# Overview of the calculated distance to the site's neighbours and change in volume per atom of point defects in crystals that contain oxygen

The distance to the site's neighbours and change in volume per atom of 8 point defects in crystals that contain oxygen are listed in the table below. All values were calculated with SevenNet-l3i5 in SevenNet.

```
crystal  crystal structure                      defect  mean distance to neighbours (Å)  change in volume (%)
SrBi2O6              P-31m  Se-doped, cell of 27 atoms                             2.65                   3.9
Mg2ZnO3              P-6m2  Au-doped, cell of 48 atoms                             2.38                   1.7
SrCuO2                Cmcm                     12.5% P                             2.20                   2.3
KSnO3                 P4mm                    12.5% Pb                             2.16                   1.2
KScO2                 R-3m                    14.3% Hf                             2.12                   1.7
WMoO6                 P4mm   V-doped, cell of 32 atoms                             1.85                  -0.4
TiO2                 Fd-3m  Ge-doped, cell of 24 atoms                             1.75                  -1.7
MgO2                  Pa-3                     3.12% B                             1.30                   1.5
```

A broad positive relation between change in volume per atom and distance to the site's neighbours is seen: the crystals with a larger change in volume per atom mostly show a larger distance to the site's neighbours. One deviation is seen for MgO2 with 3.12% B compared with V-doped WMoO6: the change in volume per atom is larger for MgO2 with 3.12% B (1.5 %) than for V-doped WMoO6 (-0.4 %), whereas the distance to the site's neighbours of MgO2 with 3.12% B (1.30 Å) is smaller than that of V-doped WMoO6 (1.85 Å).